We run MACE-MPA-0 calculations in MACE on 10 films that contain silicon and collect their surface energy and mean nearest-neighbour distance in the table below.

| crystal | crystal structure | film | surface energy (J/m²) | mean nearest-neighbour distance (Å) |
|---|---|---|---|---|
| Si2Ge2SnC(11-20) | P3m1 | 3.8 Å | 0.80 | 2.13 |
| ThSi2(110) | I4_1/amd | 7.2 Å | 1.01 | 2.62 |
| FePdSi2(001) | P2_1 | 4.7 Å | 1.24 | 2.38 |
| CoCuSi2(010) | Pmc2_1 | 16.9 Å | 1.43 | 2.29 |
| TiNbSi2(100) | Immm | 3.6 Å | 1.88 | 2.58 |
| NiSi(001) | Pnma | 8.2 Å | 1.88 | 2.28 |
| ZnSiN2(100) | Pna2_1 | 13.1 Å | 1.88 | 1.79 |
| NiIrSi2(100) | Pmn2_1 | 6.9 Å | 1.89 | 2.32 |
| ScCoSi(010) | Pnma | 5.9 Å | 1.97 | 2.39 |
| TiCoSi(100) | Pnma | 9.2 Å | 2.80 | 2.35 |

If we scan the mean nearest-neighbour distance column, ThSi2(110) comes out on top and ZnSiN2(100) ends up at the bottom. Knowing the mean nearest-neighbour distance of a crystal here tells us little about its surface energy. Compare NiIrSi2(100) and TiCoSi(100). Their mean nearest-neighbour distance is nearly equal (2.32 Å and 2.35 Å), while their surface energy is clearly apart (1.89 J/m² and 2.80 J/m²).